# Values of density, formation energy and volume per atom in crystals of space group Fmmm

The table below lists the density, formation energy and volume per atom of 9 crystals of space group Fmmm, all calculated with PET-MAD-S 1.6 in UPET.

\begin{tabular}{lrrr}
\hline
crystal & density (g/cm³) & formation energy (eV/atom) & volume per atom (Å³) \\
\hline
Mg2SeS & 3.471 & -1.58 & 19.1 \\
TaMo2 & 12.584 & -0.07 & 16.4 \\
CaSbBr & 4.603 & -1.31 & 29.1 \\
W2Mo3 & 13.710 & 0.00 & 15.9 \\
Ta2W3 & 18.199 & -0.05 & 16.7 \\
TaMo6 & 11.169 & -0.03 & 16.1 \\
ReW2 & 19.767 & 0.05 & 15.5 \\
CdSi4 & 3.962 & 0.39 & 18.8 \\
WMo4 & 11.893 & 0.00 & 15.9 \\
\hline
\end{tabular}

- As a rule, though not a strict one, the volume per atom decreases as the density increases.
- The trend does not hold for Ta2W3 and WMo4. Although the density of Ta2W3 is higher (18.199 g/cm³ versus 11.893 g/cm³), its volume per atom (16.7 Å³) is larger than that of WMo4 (15.9 Å³).
- Although Ta2W3 has the larger volume per atom, it is the denser of the two because its atoms are heavier on average, at 183 u against 114 u for WMo4.
- The volume per atom ranges from 15.5 Å³ for ReW2 to 29.1 Å³ for CaSbBr.